Calculated density of states near the Fermi level, surface energy and work function for films with (111) faces

Listed are 10 films with (111) faces with their density of states near the Fermi level, surface energy and work function, all calculated with PBE as implemented in GPAW.

| crystal | crystal structure | film | DOS within 0.2 eV of the Fermi level (states/eV per atom) | surface energy (J/m²) | work function (eV) |
|---|---|---|---|---|---|
| Ni(111) | fcc | 16.3 Å | 1.726 | 1.9 | 5.0 |
| Co(111) | fcc | 14.2 Å | 1.097 | 2.1 | 5.0 |
| Ru(111) | fcc | 13.2 Å | 1.341 | 2.3 | 5.0 |
| Ti(111) | fcc | 4.7 Å | 2.109 | 1.8 | 4.3 |
| Ga2Au(111) | antifluorite | 10.7 Å | 0.471 | 0.6 | 4.2 |
| Ta(111) | bcc | 6.7 Å | 1.231 | 2.8 | 3.8 |
| LuGa3(111) | Cu3Au type | 4.9 Å | 0.573 | 1.0 | 3.5 |
| LiCd(111) | Fd-3m | 11.6 Å | 0.400 | 0.6 | 3.0 |
| LuH2(111) | fluorite | 5.8 Å | 0.228 | 0.9 | 2.8 |
| Sr2CoH6(111) | Fm-3m | 12.9 Å | 0.223 | 0.5 | 1.3 |

The density of states near the Fermi level ranges from 0.223 states/eV per atom for Sr2CoH6(111) to 2.109 states/eV per atom for Ti(111). A higher density of states near the Fermi level generally goes with a larger work function across these crystals. Compare Ti(111) with Co(111): the density of states near the Fermi level is 2.109 states/eV per atom against 1.097 states/eV per atom, while the work function is 4.3 eV against 5.0 eV, so the work function of Ti(111) is smaller despite its higher density of states near the Fermi level.